**Data on crystals of space group P-6m2: volume per atom, formation energy and density**

The table lists the volume per atom, formation energy and density of 15 crystals of space group P-6m2, calculated with PBEsol in VASP 6.6.1. The mean atomic mass is not a calculated result but follows from the formula.

```
crystal,volume per atom (Å³),mean atomic mass (u),formation energy (eV/atom),density (g/cm³)
NbIr6Mo,14.427,167.77,-0.504,19.311
InAgAu2,21.073,154.16,-0.029,12.147
InAuSn2,25.398,137.30,-0.075,8.977
In7Ag,24.387,113.95,0.050,7.759
Ru6WMo,13.831,110.78,-0.061,13.300
Lu4P2O3,16.413,89.98,-2.532,9.103
Zn3BiAs2P,26.255,83.71,0.181,5.294
TaMo2N3,10.078,69.15,-0.800,11.393
Cu7Rh,12.856,68.47,0.256,8.844
AlCu4Si,12.226,51.54,-0.064,7.000
V2SiAs2S2,17.325,49.13,-0.128,4.709
MgIn2SnO6,12.673,46.86,-1.755,6.141
AlGaIn2O6,11.257,42.23,-2.101,6.230
ZnGeN2,11.069,41.51,0.212,6.226
LiCdB2,12.118,35.24,0.230,4.829
```

Zn3BiAs2P has the largest volume per atom, 26.255 Å³, while TaMo2N3 has the smallest, 10.078 Å³. Crystals with a higher mean atomic mass mostly have a larger volume per atom as well. NbIr6Mo departs from this pattern relative to Zn3BiAs2P. Its mean atomic mass is higher, 167.77 u against 83.71 u, while its volume per atom is smaller, 14.427 Å³ against 26.255 Å³. Not all crystals listed here are known to be makeable, and calculations of this kind cannot show it. Some exist only on paper.